# Calculated Young's modulus and elastic constant C33 of crystals of space group P3m1

The Young's modulus and elastic constant C33 of 8 crystals of space group P3m1 were computed with PET-OMAD-S in UPET 0.3.1. The table collects the results.

```
crystal     Young's modulus (GPa)  C33 (GPa)
Mg6Te2SeS3                  35.98       67.2
InB2Sb3                     45.96       80.9
Zn2CdHgTe4                  43.51       82.7
In6Sb2AsP3                  59.27       97.2
Si2SnPb                     65.85      104.6
Mg3Pb3SeS5                  88.17      111.6
Al4Ga2As5N                  63.06      158.2
Hf2TiC2N                   418.08      438.9
```

The Young's modulus tends to be higher in crystals whose elastic constant C33 is higher. Zn2CdHgTe4 and InB2Sb3 go against this tendency. The elastic constant C33 of Zn2CdHgTe4 is higher (82.7 GPa against 80.9 GPa), yet its Young's modulus is lower (43.51 GPa against 45.96 GPa). Hf2TiC2N has the highest Young's modulus, at 418.08 GPa, and Mg6Te2SeS3 the lowest, at 35.98 GPa.